For 10 crystals of the Cu3Au type that contain rhodium, the lattice parameter a and formation energy were computed with SevenNet-0 in SevenNet. The table shows them.

```
crystal	a (Å)	formation energy (eV/atom)
HfRh3	3.96	-0.784
ThRh3	4.14	-0.733
ZrRh3	3.98	-0.693
TaRh3	3.90	-0.608
VRh3	3.82	-0.344
CrRh3	3.81	-0.149
Co3Rh	3.59	0.027
NiRh3	3.78	0.041
CoRh3	3.77	0.042
Ni3Rh	3.61	0.064
```

The lattice parameter a and the formation energy mostly run opposite: where the lattice parameter a is larger, the formation energy tends to be lower. An exception is CoRh3: its lattice parameter a is larger than that of Co3Rh (3.77 Å against 3.59 Å), yet its formation energy is higher (0.042 eV/atom against 0.027 eV/atom). The formation energy is highest for Ni3Rh (0.064 eV/atom) and lowest for HfRh3 (-0.784 eV/atom).